**Densities of states near the Fermi level for a set of crystals that contain ruthenium**

For 10 crystals that contain ruthenium, the densities of states near the Fermi level were calculated with LDA in FLEUR, and the results are collected in the table. Structural relaxation was done beforehand with r2SCAN, a different method from that of the calculations themselves. Mean atomic masses are given for reference. They follow from the chemical formulas and are not results of the calculations.

```
crystal      structure  mean atomic mass (u)  DOS within 0.2 eV of the Fermi level (states/eV per atom)
V7Ru             Im-3m                    57                                                      1.404
TaCo2Ru         P4/mmm                   100                                                      1.048
NiRu3             Pmm2                    90                                                      1.021
TiNb2Ru3        P4/mmm                    89                                                      0.990
Ni2Ir3RuSi3       P3m1                    98                                                      0.680
TiAlRu2         P4/mmm                    69                                                      0.634
Al2CoRu         P4/mmm                    53                                                      0.594
Al4CoNiRu2        Cmmm                    53                                                      0.471
Al3Ru2           P-3m1                    57                                                      0.378
Al6CuRu2          C2/m                    48                                                      0.209
```

Crystals with a higher mean atomic mass tend to have a higher density of states near the Fermi level as well. The trend does not hold everywhere. Compared with V7Ru, Ni2Ir3RuSi3 has a higher mean atomic mass (98 u against 57 u), but its density of states near the Fermi level is lower (0.680 states/eV per atom against 1.404 states/eV per atom). Al3Ru2 and Al2CoRu also go against the trend. Al3Ru2 has the higher mean atomic mass of the two, 57 u against 53 u, and still its density of states near the Fermi level is lower, with 0.378 states/eV per atom for Al3Ru2 and 0.594 states/eV per atom for Al2CoRu. Of the crystals in the table, V7Ru has the highest density of states near the Fermi level at 1.404 states/eV per atom, and Al6CuRu2 has the lowest, at 0.209 states/eV per atom. A mean density of states near the Fermi level of 0.457 states/eV per atom is found for the 5 crystals that contain aluminium, against 1.029 states/eV per atom for all other entries.